This table holds calculated formation energy, mean nearest-neighbour distance and density for 10 crystals that contain tantalum. The method was PBEsol, run in VASP. Mean atomic mass comes from the chemical formula alone. No calculation was needed for it.

| crystal | formation energy (eV/atom) | mean nearest-neighbour distance (Å) | density (g/cm³) | mean atomic mass (u) |
|---|---|---|---|---|
| TaNbW4 (Cmme) | -0.060 | 2.73 | 17.210 | 168.20 |
| Zr3Ta3Sn2 (Pmm2) | -0.183 | 2.74 | 11.087 | 131.74 |
| Ta4CN (P312) | -0.870 | 2.15 | 15.538 | 124.97 |
| HfTa3C4 (P-43m) | -0.139 | 2.09 | 11.271 | 96.17 |
| Ta2NbC3 (C2/m) | -0.668 | 2.21 | 12.368 | 81.81 |
| Ta3Nb3P4N2 (P1) | -0.889 | 2.38 | 9.644 | 81.12 |
| Ta2NbWS8 (P-1) | -0.820 | 2.39 | 6.427 | 74.59 |
| TiTa3O8 (P2/m) | -2.818 | 2.00 | 8.729 | 59.89 |
| Ta4Nb2O15 (Cm) | -2.822 | 1.93 | 7.119 | 54.74 |
| Li3TaNb2O9 (Cmmm) | -2.572 | 2.01 | 4.847 | 35.44 |

The highest density belongs to TaNbW4, with 17.210 g/cm³. The lowest density belongs to Li3TaNb2O9, with 4.847 g/cm³. On the whole, a crystal with a higher mean atomic mass also has a higher density. This is a tendency, not a law.

Zr3Ta3Sn2 is an exception. Its mean atomic mass is higher than that of Ta2NbC3 (131.74 u against 81.81 u). Yet its density is lower: 11.087 g/cm³ against 12.368 g/cm³. Density is mean atomic mass divided by volume per atom. For Zr3Ta3Sn2 the volume per atom is 19.731 Å³, and for Ta2NbC3 it is 10.983 Å³. So Zr3Ta3Sn2 is less dense, even with its heavier atoms. For the 3 crystals that contain oxygen, the density averages 6.898 g/cm³. For all the others it averages 11.935 g/cm³.